## Computed volume per atom and density across crystals that contain germanium

Set: 11 crystals that contain germanium. Quantities: volume per atom and density. Source: r2SCAN calculations in the unnamed code. Mean atomic mass is a property of the formula, not an output of the calculations.

```
crystal      structure  volume per atom (Å³)  mean atomic mass (u)  density (g/cm³)
Ge2Sb2Te4Se         Cm                 31.18                 108.7              5.8
Si3GeSnPb3          Cm                 29.45                 112.1              6.3
Ge15Sn            P3m1                 23.57                  75.5              5.3
SiGe              R-3m                 21.39                  50.4              3.9
Cs2GeF6          Fm-3m                 20.14                  50.3              4.1
Ca4GeN4         P2_1/c                 15.38                  32.1              3.5
TiNbSi2Ge2        F222                 15.13                  57.0              6.3
MnCoPtGe         F-43m                 13.73                  95.4             11.5
BaSrGe2O6        Fm-3m                 11.52                  46.6              6.7
Mg2TiGeO6           R3                  9.97                  26.5              4.4
SiGeO4        I4_1/amd                  9.23                  27.5              4.9
```

A larger volume per atom usually goes with a higher mean atomic mass in this table. SiGe goes against this. Its volume per atom is larger than that of MnCoPtGe (21.39 Å³ against 13.73 Å³). Yet its mean atomic mass is lower (50.4 u against 95.4 u). Top of the range in volume per atom: Ge2Sb2Te4Se, 31.18 Å³. Bottom: SiGeO4, 9.23 Å³. Not every crystal here is known to be makeable. Some exist only on paper. These calculations do not settle that question.